Crystals that contain thallium: density and volume per atom

The following table covers 12 crystals that contain thallium. The density and volume per atom given there were calculated in MACE with MACE-MPA-0. The column for mean atomic mass requires no calculation, since it follows from the formula.

```
crystal              density (g/cm³)  mean atomic mass (u)  volume per atom (Å³)
TlPd5Se (P4/mmm)               11.12                 116.5                 17.40
TlSn2SbO6 (Amm2)                7.57                  66.0                 14.46
TlAs (zinc blende)              7.47                 139.7                 31.05
TaTl3Se2S2 (Fmm2)               6.87                 127.0                 30.68
VTl3Se4 (I-43m)                 6.86                 122.5                 29.67
KTlAg6Se4 (Cm)                  6.66                 100.5                 25.06
TlBr (rock salt)                6.08                 142.1                 38.81
GaTlS2 (I222)                   5.67                  84.6                 24.75
LaTlS2 (R-3m)                   5.65                 101.9                 29.91
Tl2SnAs2S6 (P-3)                4.82                  79.1                 27.24
NaLi2TlTe3 (P4/mmm)             4.42                  89.1                 33.49
K2CrTlF6 (Fm-3m)                3.91                  44.9                 19.06
```

There is a general tendency for the mean atomic mass to be higher where the volume per atom is larger. For Tl2SnAs2S6 and TlPd5Se the tendency is reversed. The volume per atom is 27.24 Å³ for Tl2SnAs2S6 and 17.40 Å³ for TlPd5Se, while the mean atomic mass is 79.1 u and 116.5 u, so that the mean atomic mass of Tl2SnAs2S6 is lower despite its larger volume per atom.